The table below lists the calculated volume per atom and density of 18 crystals of four elements, obtained with PET-OMAD-S in UPET 0.3.1. The mean atomic mass is included for reference. It follows from the formula and is not an outcome of the calculations. Whether each of these crystals can be made is not something calculations like these reveal. Some of them exist only on paper.

| crystal | structure | mean atomic mass (u) | volume per atom (Å³) | density (g/cm³) |
|---|---|---|---|---|
| HfTaVC3 | P3m1 | 74 | 10.6 | 11.7 |
| Zr2HfTiN4 | P2/m | 58 | 11.1 | 8.7 |
| Zr2HfAlN | Cmcm | 80 | 16.9 | 7.9 |
| TiVMnFe | P4mm | 52 | 11.9 | 7.3 |
| AlGa3Bi3P | Cm | 112 | 28.4 | 6.5 |
| MgHg2Te2S | P3m1 | 119 | 30.8 | 6.4 |
| YGa3In2N6 | P3m1 | 51 | 13.8 | 6.1 |
| Nb2Cd3SbP3 | R3m | 82 | 22.8 | 6.0 |
| GeAs2Te2S2 | I-4m2 | 77 | 24.0 | 5.4 |
| Al2In4Sb3As3 | Pmm2 | 92 | 29.4 | 5.2 |
| Ga3SbAsP | P3m1 | 73 | 23.6 | 5.1 |
| MgZn2Te2Se | Imm2 | 82 | 27.6 | 4.9 |
| Sc6InSnC2 | Fm-3m | 53 | 18.1 | 4.8 |
| Al2Ga3Sb4P | Imm2 | 78 | 26.8 | 4.8 |
| Ga4InAs2P3 | R3m | 64 | 22.2 | 4.8 |
| YSc2Al2N5 | C2/m | 30 | 10.7 | 4.7 |
| YSc3Al2N6 | P3m1 | 30 | 10.7 | 4.7 |
| Mg4PbSe2S3 | I4mm | 56 | 21.4 | 4.3 |

Of all entries, MgHg2Te2S shows the largest volume per atom, 30.8 Å³, and HfTaVC3 the smallest, 10.6 Å³. Broadly, crystals with a larger volume per atom also tend to have a higher mean atomic mass. Still, there are departures from the trend, such as YGa3In2N6 and HfTaVC3. Here YGa3In2N6 has the larger volume per atom, at 13.8 Å³ against 10.6 Å³, while its mean atomic mass is lower, at 51 u against 74 u. Of the crystals in the table, 5 contain nitrogen. Their mean volume per atom is 12.6 Å³, against 22.9 Å³ for the others.